# Worked example: minimum direct gaps of crystals of two elements

For this exercise, 6 crystals of two elements were calculated with PBEsol+D3(BJ) in VASP, and the table gives their minimum direct gaps. The structures were not relaxed with the same method: that step was done earlier with HSE06. Keep in mind that the mean atomic mass needs no calculation of this kind, since the formula alone fixes it.

| crystal | structure | minimum direct gap (eV) | mean atomic mass (u) |
|---|---|---|---|
| SiO2 | C222_1 | 5.659 | 20.0 |
| Al4C3 | R-3m | 1.935 | 20.6 |
| GeSe2 | I-42d | 1.786 | 76.9 |
| BeO | P4_2/mnm | 7.199 | 12.5 |
| Mg3N2 | R-3c | 1.305 | 20.2 |
| SiC | R3m | 2.986 | 20.0 |

In this set, no crystal has a minimum direct gap above that of BeO (7.199 eV), and none has one below that of Mg3N2 (1.305 eV). On the whole, the minimum direct gap decreases as the mean atomic mass increases.

A case that runs against it is Al4C3, whose mean atomic mass of 20.6 u exceeds the 20.2 u of Mg3N2, while its minimum direct gap of 1.935 eV is larger than the value for Mg3N2, 1.305 eV. Compare SiO2 with Mg3N2. Their mean atomic masses are almost equal, 20.0 u and 20.2 u, while their minimum direct gaps differ clearly: 5.659 eV against 1.305 eV.